Films that contain magnesium compared by work function and density of states near the Fermi level

The following table brings together 6 films that contain magnesium, with work function and density of states near the Fermi level for each, as calculated with vdW-DF-C09 in the program SIESTA 5.4.2. The geometry of each crystal came from an earlier relaxation with PBEsol, a method other than the one used for the values here.

```
crystal	crystal structure	film	work function (eV)	DOS within 0.2 eV of the Fermi level (states/eV per atom)
Mg2Hg3Pb(001)	–	14 Å, Pb at the surface	3.57	0.32
Mg2CdHg3(001)	–	14 Å, Cd at the surface	3.73	0.36
MgHg2(001)	–	14 Å, Hg at the surface	3.37	0.37
Mg2AgHg3(001)	–	14 Å, Ag at the surface	3.91	0.37
CaMgSi(11-20)	P-6m2	9.1 Å	3.31	0.60
Sr5Mg(10-10)	R32	6.0 Å	1.12	0.79
```

The largest work function in the table belongs to Mg2AgHg3(001), at 3.91 eV, while Sr5Mg(10-10) sits at the other end with 1.12 eV. As a rule, crystals with a larger work function here have a lower density of states near the Fermi level, though the pattern is not without exceptions. Mg2AgHg3(001) and Mg2Hg3Pb(001) go against the tendency: Mg2AgHg3(001) has the larger work function of the two (3.91 eV against 3.57 eV), while its density of states near the Fermi level is higher (0.37 states/eV per atom against 0.32 states/eV per atom). Although MgHg2(001) and CaMgSi(11-20) share almost the same work function, namely 3.37 eV and 3.31 eV, they differ markedly in density of states near the Fermi level, with 0.37 states/eV per atom and 0.60 states/eV per atom.